Bulk modulus, shear modulus and density for a set of crystals with the zinc-blende structure

For 11 crystals with the zinc-blende structure, the bulk modulus, shear modulus and density below were calculated with PBEsol+D3(BJ) in SIESTA.

\begin{tabular}{lrrr}
\hline
crystal & bulk modulus (GPa) & shear modulus (GPa) & density (g/cm³) \\
\hline
CdSe & 59 & 13 & 5.875 \\
HgS & 66 & 13 & 7.659 \\
HgTe & 54 & 13 & 7.938 \\
MgSe & 51 & 15 & 3.310 \\
InSb & 46 & 21 & 5.776 \\
InAs & 61 & 26 & 5.645 \\
AlSb & 58 & 29 & 4.298 \\
InP & 69 & 31 & 4.809 \\
GaSb & 56 & 32 & 5.645 \\
MgO & 124 & 41 & 2.788 \\
SiC & 225 & 189 & 3.229 \\
\hline
\end{tabular}

Across AlSb 29 GPa, GaSb 32 GPa, InSb 21 GPa, where one element moves down its group, the shear modulus shows no steady trend. Where the shear modulus is higher, the density tends to be lower. GaSb and MgSe go against it. Although the shear modulus of GaSb (32 GPa) is higher than that of MgSe (15 GPa), its density (5.645 g/cm³) is higher than the 3.310 g/cm³ of MgSe.